A table of crystals of space group R3 that contain nitrogen with their elastic constant C11, Young's modulus, elastic constant C13 and mean nearest-neighbour distance

For 8 crystals of space group R3 that contain nitrogen, the elastic constant C11, Young's modulus, elastic constant C13 and mean nearest-neighbour distance given below were calculated with PET-OMAD-S using UPET.

```
crystal      C11 (GPa)  Young's modulus (GPa)  C13 (GPa)  mean nearest-neighbour distance (Å)
SrHfC3N6          52.9                   48.8      17.98                                1.435
Zn2Ge2N3Cl3      252.3                   91.5      29.86                                2.064
Mg2Ge2N3Cl3      214.7                   85.8      33.14                                2.100
AlGa7As6N2       146.5                  115.5      39.74                                2.143
Zr6CN3           324.7                  271.2      84.94                                2.253
Si3Ge3N8         410.7                  296.1     113.95                                1.766
Sc3Al2GaN6       259.7                  169.3     120.88                                1.948
Si3Sn3N8         256.5                  185.4     124.24                                1.807
```

Si3Ge3N8 has the highest elastic constant C11 in the table, 410.7 GPa, and SrHfC3N6 the lowest, 52.9 GPa. The elastic constant C11 and the Young's modulus tend to rise together: a higher elastic constant C11 usually means a higher Young's modulus. The tendency does not hold for Zn2Ge2N3Cl3 and AlGa7As6N2. Although Zn2Ge2N3Cl3 has the higher elastic constant C11, 252.3 GPa compared with 146.5 GPa, its Young's modulus of 91.5 GPa is lower than the 115.5 GPa of AlGa7As6N2.